### Table of outward shift of the neighbours and defect formation energy: point defects in crystals that contain hafnium

I used MACE with MACE-MPA-0 to calculate the outward shift of the neighbours and defect formation energy of the 8 point defects in crystals that contain hafnium in this table.

```
crystal,crystal structure,defect,mean outward shift of neighbours (Å),defect formation energy (eV)
ZrHfCN,R3m,"C vacancy, cell of 27 atoms",0.1,1.9
HfNbN2,P-3m1,"Hf vacancy, cell of 31 atoms",0.1,2.9
Zr2HfN3,P-3m1,"N vacancy (site 2 of 4), cell of 35 atoms",0.0,3.1
HfSi2GeO8,Pmm2,"Ge-on-Si antisite (site 2 of 4), cell of 24 atoms",0.1,3.1
Hf3Ti2NbN6,Amm2,"Hf vacancy (site 1 of 3), cell of 23 atoms",0.1,3.8
Hf2SnC,P6_3/mmc,"Sn-on-Hf antisite, cell of 32 atoms",0.1,3.8
Sr2HfRuO6,I4/m,"Sr vacancy, cell of 29 atoms",0.1,5.5
HfSnO4,P-42_1m,"Hf vacancy, cell of 47 atoms",0.1,16.7
```

I see no clear relation between outward shift of the neighbours and defect formation energy in this table. The defect formation energy ranges from 1.9 eV for the C vacancy in ZrHfCN to 16.7 eV for the Hf vacancy in HfSnO4. Neutral defects only. The pure elements are the reservoir for the atoms exchanged.